The table below lists the Debye temperature and volume per atom of 11 crystals of space group P4/mmm, calculated with PBE in Quantum ESPRESSO.

<table>
<tr><th>crystal</th><th>elastic Debye temperature (K)</th><th>volume per atom (Å³)</th></tr>
<tr><td>Pb2TeSe</td><td>183.8</td><td>32.80</td></tr>
<tr><td>Sr2TeSe</td><td>227.4</td><td>34.72</td></tr>
<tr><td>Li2BrCl</td><td>311.2</td><td>19.08</td></tr>
<tr><td>AgMo3</td><td>320.9</td><td>16.34</td></tr>
<tr><td>LiAgO</td><td>341.4</td><td>12.36</td></tr>
<tr><td>InBiN2</td><td>364.6</td><td>15.27</td></tr>
<tr><td>ZrTiPb2O6</td><td>451.1</td><td>13.60</td></tr>
<tr><td>ScH2F</td><td>519.3</td><td>15.38</td></tr>
<tr><td>Hf2CN</td><td>551.5</td><td>12.15</td></tr>
<tr><td>HfTiCN</td><td>658.3</td><td>11.08</td></tr>
<tr><td>YSc2AlN4</td><td>779.8</td><td>11.84</td></tr>
</table>

On the whole, the volume per atom tended to be smaller where the Debye temperature was higher. An exception to this was found in ScH2F compared with LiAgO: 519.3 K against 341.4 K for the Debye temperature, which is higher for ScH2F, but 15.38 Å³ against 12.36 Å³ for the volume per atom, which is larger for ScH2F. Sr2TeSe came out with the largest volume per atom, 34.72 Å³, while HfTiCN had the smallest volume per atom, 11.08 Å³.